### Data set on crystals of three elements: density of states near the Fermi level and volume per atom

The table below lists the density of states near the Fermi level and volume per atom of 11 crystals of three elements, as calculated with PBEsol in GPAW 26.7.0.

| crystal | DOS within 0.2 eV of the Fermi level (states/eV per atom) | volume per atom (Å³) |
|---|---|---|
| GaBSb2 (R3m) | 0.06 | 22.906 |
| VCd2Ge (P4/mmm) | 0.95 | 17.489 |
| NbAsF (Cmmm) | 0.57 | 16.737 |
| Ni2AgSn2 (P3m1) | 0.37 | 16.600 |
| CdCuAg (Imma) | 0.34 | 16.380 |
| Al4CoIr (P4/mmm) | 0.39 | 15.820 |
| ZrTaC (R3m) | 0.62 | 15.048 |
| TiSiGe (F222) | 0.36 | 14.676 |
| AgMoO3 (cubic perovskite) | 0.23 | 11.618 |
| VMoN2 (Pnnm) | 0.48 | 9.159 |
| FeCoB2 (Pmc2_1) | 0.58 | 7.682 |

For the crystals listed here, the density of states near the Fermi level and the volume per atom appear to be unrelated. The densities of states near the Fermi level range from 0.06 states/eV per atom for GaBSb2 to 0.95 states/eV per atom for VCd2Ge.